Below are calculated density and mean nearest-neighbour distance for 14 crystals of three elements. The values come from PBEsol calculations run in Quantum ESPRESSO. The mean atomic mass follows directly from the composition and is not a calculated quantity.

```
crystal   structure  density (g/cm³)  mean atomic mass (u)  mean nearest-neighbour distance (Å)
V2WMo       Heusler           11.270                    95                                 2.63
Hf4AlGa3       Pmmm           11.045                   119                                 2.90
Co2Ni2Pd       R-3m            9.922                    68                                 2.45
Ag4I2O       I4/mmm            7.790                   100                                 2.44
HgCdSe2      P6_3mc            6.837                   118                                 2.65
Al8Cu3Pt       C222            5.601                    50                                 2.53
In2IBr         Amm2            5.555                   109                                 3.09
GaInAs2         R3m            5.450                    84                                 2.50
Mg4Zn3O7        R3m            5.056                    29                                 2.11
MgHgS2         R-3m            5.035                    72                                 2.38
CoSbS3         P4mm            4.944                    55                                 2.27
Al4As3N        Amm2            3.764                    43                                 2.19
Si7Ge2Sn        R3m            3.510                    46                                 2.39
Li2BrCl      P4/mmm            2.965                    32                                 2.62
```

- Of all entries, the density is highest for V2WMo, at 11.270 g/cm³, and lowest for Li2BrCl, at 2.965 g/cm³.
- Across the table, density and mean atomic mass largely rise together.
- Compare Co2Ni2Pd and In2IBr: density 9.922 g/cm³ and 5.555 g/cm³, mean atomic mass 68 u and 109 u. Despite the higher density, Co2Ni2Pd has the lower mean atomic mass.
- Despite heavier atoms, In2IBr is less dense than Co2Ni2Pd. The volume per atom accounts for this: 32.62 Å³ for In2IBr, 11.44 Å³ for Co2Ni2Pd.
- With almost equal densities, 5.056 g/cm³ and 5.035 g/cm³, Mg4Zn3O7 and MgHgS2 still differ clearly in mean atomic mass: 29 u against 72 u.